### The mean nearest-neighbour distance, work function, surface energy and density of states at the Fermi level of films with (010) faces

For 9 films with (010) faces, the table gives the mean nearest-neighbour distance, work function, surface energy and density of states at the Fermi level. These are calculated values, obtained with PBE in the unnamed plane-wave code.

```
crystal        crystal structure    film  mean nearest-neighbour distance (Å)  work function (eV)  surface energy (J/m²)  DOS at the Fermi level (states/eV per atom)
ZrNb2(010)                  Fmmm  19.7 Å                                2.821                 4.3                   1.72                                          1.6
CaZrSi2(010)                Amm2   8.2 Å                                2.640                 3.6                   1.50                                          0.8
Fe3Co2Pt(010)               Cmmm  11.7 Å                                2.495                 4.6                   2.43                                          0.8
AlNi2As(010)              Pmn2_1  10.8 Å                                2.363                 4.1                   1.96                                          0.6
TiSi2(010)                  Immm  15.4 Å                                2.629                 4.3                   1.81                                          0.6
ZrTi2N3(010)                Immm   8.8 Å                                2.095                 2.6                   1.28                                          0.5
NiPtSiGe(010)             Pmc2_1  17.9 Å                                2.376                 4.7                   1.72                                          0.5
Cu5Pt(010)                  C2/m  11.8 Å                                2.559                 4.5                   1.44                                          0.4
NiPtSi2(010)              Pmn2_1  10.8 Å                                2.348                 4.9                   1.72                                          0.3
```

On the whole, a larger mean nearest-neighbour distance goes with a higher density of states at the Fermi level, but not in every case. Compare Cu5Pt(010) and AlNi2As(010). The mean nearest-neighbour distance is larger for Cu5Pt(010) (2.559 Å against 2.363 Å), but the density of states at the Fermi level of Cu5Pt(010) is lower (0.4 states/eV per atom against 0.6 states/eV per atom), contrary to the trend.

Comparing TiSi2(010) with Fe3Co2Pt(010) gives a further exception. The mean nearest-neighbour distance is larger for TiSi2(010) (2.629 Å against 2.495 Å), but the density of states at the Fermi level of TiSi2(010) is lower (0.6 states/eV per atom against 0.8 states/eV per atom). Of all the crystals listed, ZrNb2(010) has the highest density of states at the Fermi level (1.6 states/eV per atom) and NiPtSi2(010) the lowest (0.3 states/eV per atom). The mean density of states at the Fermi level is 1.0 states/eV per atom for the 3 crystals that contain zirconium and 0.5 states/eV per atom for all others.